PET-OMAD-S calculations in UPET 0.3.1 give the elastic constant C33 and Poisson's ratio shown below for 9 crystals that contain nitrogen.

```
crystal,C33 (GPa),Poisson's ratio
Ga2InAs2N (P3m1),161.7,0.3590
MgTiIn2N4 (P-6m2),207.8,0.3523
HfTiWN3 (P3m1),366.1,0.3496
HgSiN2 (R3m),372.1,0.3386
TaMoCN (R3m),422.6,0.3224
ScAl2In2N5 (I-4m2),203.9,0.3193
Ti3V2N5 (R-3m),411.0,0.2673
HfTiRuN3 (P3m1),378.9,0.2529
ZrSi4GeN8 (R3m),491.8,0.2151
```

Crystals whose elastic constant C33 is higher tend to have a lower Poisson's ratio. Compared with ScAl2In2N5, HfTiWN3 has a higher elastic constant C33 (366.1 GPa, 203.9 GPa) and still a higher Poisson's ratio (0.3496, 0.3193). TaMoCN is another exception: its elastic constant C33 is higher than that of HfTiRuN3 (422.6 GPa against 378.9 GPa), yet its Poisson's ratio is higher (0.3224 against 0.2529).

These calculations say nothing about whether all of the crystals can be made. Some are known only on paper.